## Density of states near the Fermi level and defect formation energy across point defects in crystals that contain hafnium

Take 14 point defects in crystals that contain hafnium. Their density of states near the Fermi level and defect formation energy were worked out with PBEsol in VASP, and that is what the table shows.

| crystal | crystal structure | defect | DOS within 0.4 eV of the Fermi level (states/eV per atom) | defect formation energy (eV) |
|---|---|---|---|---|
| Hf2Ta3C5 | C2/m | Hf vacancy, cell of 29 atoms | 0.24 | 6.420 |
| CaHfAs2 | R-3m | Ca vacancy, −0.5% biaxial strain in the (0001) plane, cell of 27 atoms | 0.25 | 4.044 |
| ZrHf2W3N6 | P-6 | W-on-Hf antisite (site 2 of 2), cell of 36 atoms | 0.21 | 3.997 |
| Zr2HfTiN4 | R3m | Ti vacancy, cell of 31 atoms | 0.29 | 3.511 |
| Hf2Ti3CN4 | R3m | N interstitial, cell of 41 atoms | 0.33 | 3.304 |
| HfTi3N4 | P4/mmm | N vacancy (next to 1 Hf and 5 Ti), cell of 31 atoms | 0.41 | 2.966 |
| HfTiCN | R3m | C-on-N antisite, cell of 28 atoms | 0.28 | 2.036 |
| Hf5CN4 | I4/m | C-on-N antisite, cell of 30 atoms | 0.25 | 1.641 |
| Hf4WC5 | R-3m | C vacancy (site 2 of 3), cell of 29 atoms | 0.26 | 1.415 |
| Zr3HfC4 | P4/mmm | C vacancy (next to 6 Zr), cell of 31 atoms | 0.21 | 1.249 |
| Hf2Au | I4/mmm | Au vacancy, −0.75% biaxial strain in the (001) plane, cell of 26 atoms | 0.54 | 0.943 |
| HfTiW2O8 | Cmm2 | H interstitial, cell of 25 atoms | 0.40 | 0.799 |
| Hf2CO | R-3m | C interstitial, cell of 29 atoms | 0.23 | 0.739 |
| ZrHfN2 | P4/nmm | Hf-on-Zr antisite, cell of 32 atoms | 0.30 | -0.037 |

If you try to line up the densities of states near the Fermi level against the defect formation energies, no clear pattern comes out for these crystals. If you split the table, the 7 crystals that contain carbon come to a mean density of states near the Fermi level of 0.26 states/eV per atom, and the rest to 0.34 states/eV per atom.

We treat the defects as neutral, and the energies refer to exchanging atoms with the pure elements.